# Energy above the bulk and minimum direct gap for a set of sheets that contain zirconium

For this exercise we took 10 sheets that contain zirconium and calculated their energy above the bulk and minimum direct gap with r2SCAN+D3(BJ), using GPAW. The results are in the table.

```
crystal               form  energy above the bulk (J/m²)  minimum direct gap (eV)
ZrPbBr6           3 layers                         0.160                    2.958
ZrHf2TiBr4N4  single layer                         0.248                    1.780
ZrIN          single layer                         0.248                    1.788
ZrSn2Se3S3    single layer                         0.288                    1.200
ZrSn3S8       single layer                         0.295                    1.580
ZrHf2Se5S     single layer                         0.330                    1.083
ZrHfSe3S          2 layers                         0.346                    0.879
ZrSeS             3 layers                         0.360                    1.493
ZrHf2TiSe8        2 layers                         0.370                    0.461
ZrPtSe2S2         4 layers                         0.421                    0.497
```

As a rule, a higher energy above the bulk went along with a smaller minimum direct gap in this table. The rule was a tendency, and it had exceptions. The trend breaks for ZrSeS and ZrHf2Se5S. Although the energy above the bulk of ZrSeS is higher (0.360 J/m², compared with 0.330 J/m² for ZrHf2Se5S), the minimum direct gap of ZrSeS is larger (1.493 eV, compared with 1.083 eV).